# Crystals that contain oxygen, mean nearest-neighbour distance and band gap

Here you find 18 crystals that contain oxygen, each with its mean nearest-neighbour distance and band gap. These numbers come from PBEsol calculations run in VASP 6.6.1.

| crystal | mean nearest-neighbour distance (Å) | band gap (eV) |
|---|---|---|
| TiGeO4 (P2_1) | 1.7637 | 3.982 |
| HfTiO4 (P2/c) | 1.9448 | 2.850 |
| BaTeO3 (P2_1/m) | 2.0528 | 2.477 |
| ScNbO4 (I-4m2) | 1.9861 | 2.065 |
| MgTaVO6 (Amm2) | 1.7964 | 1.790 |
| SrZn3O4 (R-3m) | 2.2139 | 1.353 |
| ThSO (P4/nmm) | 2.5663 | 0.913 |
| WTeO6 (P4/mbm) | 1.9058 | 0.683 |
| Na2LaNdO4 (I-4m2) | 2.3785 | 0.527 |
| Li2V3MnO8 (R3m) | 1.9244 | 0.180 |
| Ba3Fe2TeO5 (P4/mmm) | 2.3129 | 0.000 |
| BaLaCo2O6 (P4/mmm) | 2.0594 | 0.000 |
| HfVO4 (Pmc2_1) | 1.8655 | 0.000 |
| Ca2NiCuO6 (P4/mmm) | 2.0101 | 0.000 |
| Ru3WO8 (C2/m) | 1.9420 | 0.000 |
| Hf2TiVO8 (Pmm2) | 1.9625 | 0.000 |
| LaNdCuO4 (I4mm) | 2.1625 | 0.000 |
| Ba4NbRuPb2O12 (I4/mmm) | 2.2017 | 0.000 |

In this table, the band gap and the mean nearest-neighbour distance show no clear relation. The 3 crystals that contain titanium have a mean band gap of 2.277 eV, while the others average 0.666 eV.